# The minimum direct gap, surface energy and mean nearest-neighbour distance of films that contain nitrogen

This table brings together 10 films that contain nitrogen and their minimum direct gap, surface energy and mean nearest-neighbour distance. The numbers come from PBE calculations run in CP2K.

| crystal | crystal structure | film | minimum direct gap (eV) | surface energy (J/m²) | mean nearest-neighbour distance (Å) |
|---|---|---|---|---|---|
| AlN(10-10) | P6_3/mmc | 17.2 Å | 1.878 | 1.865 | 1.902 |
| ScN(001) | rock salt | 6.8 Å | 0.173 | 1.204 | 2.201 |
| ScAlGaN3(010) | Imm2 | 4.4 Å | 1.934 | 0.900 | 2.084 |
| BaSiN2(001) | Cmce | 7.6 Å | 1.736 | 1.261 | 1.960 |
| NbNO(100) | I4_1md | 7.8 Å | 1.538 | 0.674 | 1.924 |
| BN(110) | zinc blende | 6.4 Å | 2.571 | 2.876 | 1.515 |
| Sc2AlN3(001) | Immm | 18.3 Å | 0.761 | 2.582 | 2.107 |
| SrSiN2(010) | P2_1/c | 7.3 Å | 1.875 | 1.442 | 1.905 |
| Ga2AsN(11-20) | R3m | 7.1 Å | 0.604 | 0.168 | 2.073 |
| InN(10-10) | wurtzite | 6.1 Å | 0.671 | 1.101 | 2.104 |

The minimum direct gap and the mean nearest-neighbour distance mostly pull in opposite directions here: a larger minimum direct gap usually comes with a smaller mean nearest-neighbour distance. Not every crystal fits, though. ScAlGaN3(010) has a larger minimum direct gap than NbNO(100) (1.934 eV against 1.538 eV), yet a larger mean nearest-neighbour distance (2.084 Å against 1.924 Å). Sc2AlN3(001) and Ga2AsN(11-20) also go against the trend: Sc2AlN3(001) has the larger minimum direct gap (0.761 eV against 0.604 eV), yet its mean nearest-neighbour distance of 2.107 Å is larger than the 2.073 Å of Ga2AsN(11-20). Of all the crystals in the table, BN(110) has the largest minimum direct gap at 2.571 eV, while ScN(001) has the smallest minimum direct gap at 0.173 eV.